**Mean nearest-neighbour distance, maximum zone-centre phonon frequency without LO shift and minimum optical phonon frequency of crystals of space group P3m1**

Calculated values of mean nearest-neighbour distance, maximum zone-centre phonon frequency without LO shift and minimum optical phonon frequency for 13 crystals of space group P3m1 are collected in the table. The calculations used SevenNet-l3i5 in SevenNet 0.13.0.

```
crystal     mean nearest-neighbour distance (Å)  max. phonon at Γ, no LO shift (cm⁻¹)  min. optical phonon at Γ (cm⁻¹)
YScTi2O6                                   2.11                                 524.8                             74.7
Ti2Nb3WN6                                  2.15                                 606.8                             38.6
Ge7Sn                                      2.52                                 225.6                             38.7
LiAlS2                                     2.25                                 577.8                             27.7
Si2Ge3Sn                                   2.46                                 332.4                             53.3
HfSi2C3                                    1.81                                 914.7                             70.8
Si5GeC6                                    1.90                                 870.1                            102.6
TaWC                                       2.14                                 520.3                            105.1
ZrCdSeC                                    2.28                                 657.6                             69.3
Zr3Si5C8                                   1.95                                 818.4                             15.8
LaSc2AlO6                                  2.14                                 573.6                           -123.4
Si5Ge7                                     2.43                                 418.3                             41.5
Co2Ni2GeSn                                 2.43                                 248.4                             72.2
```

The mean nearest-neighbour distance is largest for Ge7Sn (2.52 Å) and smallest for HfSi2C3 (1.81 Å). Crystals with a larger mean nearest-neighbour distance mostly have a lower maximum zone-centre phonon frequency without LO shift, though not without exceptions. Against the trend, the maximum zone-centre phonon frequency without LO shift of ZrCdSeC (657.6 cm⁻¹) is higher than that of YScTi2O6 (524.8 cm⁻¹), even though the mean nearest-neighbour distance of ZrCdSeC is larger, 2.28 Å against 2.11 Å.

Reading the table: each phonon frequency listed with a minus sign is imaginary. Where one appears, the structure is not stable as given.